### Crystals that contain selenium, calculated mean nearest-neighbour distance, density of states near the Fermi level and formation energy

Calculated values of mean nearest-neighbour distance, density of states near the Fermi level and formation energy are given below for 14 crystals that contain selenium. All calculations used rev-vdW-DF2 and were run in VASP.

| crystal | structure | mean nearest-neighbour distance (Å) | DOS within 0.2 eV of the Fermi level (states/eV per atom) | formation energy (eV/atom) |
|---|---|---|---|---|
| RePbSe2S2 | P3m1 | 2.5936 | 0.801 | 0.005 |
| Cu2SeS | P4mm | 2.3397 | 0.742 | -0.116 |
| NbMoTe2Se2 | P-6m2 | 2.6695 | 0.597 | -0.568 |
| NiPt3Se4 | R3m | 2.4259 | 0.558 | -0.241 |
| AgWP2Se6 | C2 | 2.3254 | 0.531 | -0.039 |
| NbPt2Te3Se3 | P3m1 | 2.6367 | 0.498 | -0.408 |
| TiMo2Se6 | P-3m1 | 2.5535 | 0.425 | -0.671 |
| WGeSe4 | P2/m | 2.5464 | 0.395 | -0.236 |
| ZrVPtSe6 | P3m1 | 2.5810 | 0.380 | -0.776 |
| CdPbSe2 | P-6m2 | 2.7260 | 0.360 | -0.290 |
| V2WSe4S2 | P3m1 | 2.4625 | 0.318 | -0.779 |
| HfWSe4 | P3m1 | 2.6132 | 0.317 | -0.751 |
| Ti2SeS3 | P3m1 | 2.4409 | 0.206 | -1.395 |
| Lu2AlAuSe5 | P3m1 | 2.6873 | 0.162 | -1.078 |

The data suggest that the density of states near the Fermi level is generally higher for crystals with a higher formation energy. This does not hold for every pair. WGeSe4 has the higher formation energy (-0.236 eV/atom against -0.568 eV/atom for NbMoTe2Se2), yet its density of states near the Fermi level is lower: 0.395 states/eV per atom against 0.597 states/eV per atom.

The calculations do not indicate which of these crystals can be made. Some have so far been described only on paper.